Crystals that contain silver: Fermi velocity and bulk modulus

The Fermi velocity and bulk modulus of 12 crystals that contain silver were calculated with PBEsol in Quantum ESPRESSO 7.5 and are listed below. The mean atomic mass follows directly from the formula and was not calculated.

```
crystal     structure  mean Fermi velocity (×10⁵ m/s)  bulk modulus (GPa)  mean atomic mass (u)
Li2AlAg         F-43m                           10.02                56.9                  37.2
Li2AgGe         F-43m                            9.51                60.7                  48.6
AlAg           P4/mmm                            9.14               104.1                  67.4
Li2AgPb         F-43m                           10.18                47.9                  82.2
LiCdAg2       Heusler                           12.14                74.1                  83.8
AgSe      zinc blende                            5.26                63.6                  93.4
InAgSe2          R-3m                            4.75                74.7                  95.2
ZnAgSb   half-Heusler                           10.00                78.8                  98.3
HfInAg2       Heusler                            7.09               125.1                 127.3
Ag3Au      Cu3Au type                           10.76               134.5                 130.1
Ag3Hg      Cu3Au type                           13.19               110.4                 131.1
Cd2AgAu       Heusler                           14.68               111.2                 132.4
```

Bulk modulus and mean atomic mass mostly rise together: a higher bulk modulus usually means a higher mean atomic mass. An exception: the bulk modulus of AlAg is higher than that of AgSe (104.1 GPa against 63.6 GPa), but its mean atomic mass is lower (67.4 u against 93.4 u). Average bulk modulus of the 4 crystals that contain lithium: 59.9 GPa. Of the others: 100.3 GPa.